This table contains 16 crystals of space group Pmmm. Their net spin moment per atom, volume per atom and density were not taken from experiment but calculated with PBEsol in GPAW 26.7.0. The column for the mean atomic mass is derived from the chemical formula of each crystal.

```
crystal      net moment per atom (μB)  volume per atom (Å³)  mean atomic mass (u)  density (g/cm³)
HfTi2WO8                          0.1                  11.2                    49             7.22
TiNb2VO8                          0.2                  10.9                    34             5.22
AlFeRe2                           0.2                  13.4                   114            14.12
HfV3O8                            0.2                  10.5                    38             6.03
TiTaCoRu                          0.4                  14.3                    97            11.31
CoAg3                             0.4                  15.2                    96            10.43
CoNiCu2                           0.5                  10.9                    61             9.29
CoNiPtRu                          0.6                  12.4                   103            13.84
CoNiCuPt                          0.7                  12.0                    94            13.01
Co3Cu2Ru                          0.9                  11.4                    67             9.84
FePd2Pt                           1.0                  14.2                   116            13.60
Fe2Ni2CuPt3                       1.1                  12.8                   110            14.22
Co2PdPt                           1.1                  12.9                   105            13.52
FeCoAuPd                          1.3                  13.7                   105            12.71
FeCoPd2                           1.4                  13.0                    82            10.44
Fe2PdPt                           1.6                  13.4                   103            12.83
```

In general, a higher mean atomic mass goes with a higher density in this table, although the relation does not hold for every pair. One deviation is found for TiTaCoRu and CoNiCuPt. The mean atomic mass is 97 u for TiTaCoRu and 94 u for CoNiCuPt, while the density is 11.31 g/cm³ and 13.01 g/cm³, so the density of TiTaCoRu is lower despite its higher mean atomic mass. For TiTaCoRu, the mean atomic mass is higher than for CoNiCuPt, yet the density is lower. This follows from the larger volume per atom of TiTaCoRu, 14.3 Å³ compared with 12.0 Å³. An additional exception is observed when FePd2Pt is compared with Fe2Ni2CuPt3. The mean atomic mass of FePd2Pt is higher (116 u against 110 u), whereas its density (13.60 g/cm³) is lower than that of Fe2Ni2CuPt3 (14.22 g/cm³). That FePd2Pt is less dense than Fe2Ni2CuPt3 while having heavier atoms is accounted for by the room each atom occupies, 14.2 Å³ compared with 12.8 Å³. The average density differs between the 3 crystals that contain oxygen (6.16 g/cm³) and the rest of the table (12.24 g/cm³). The highest density in the table is found for Fe2Ni2CuPt3 (14.22 g/cm³), the lowest for TiNb2VO8 (5.22 g/cm³).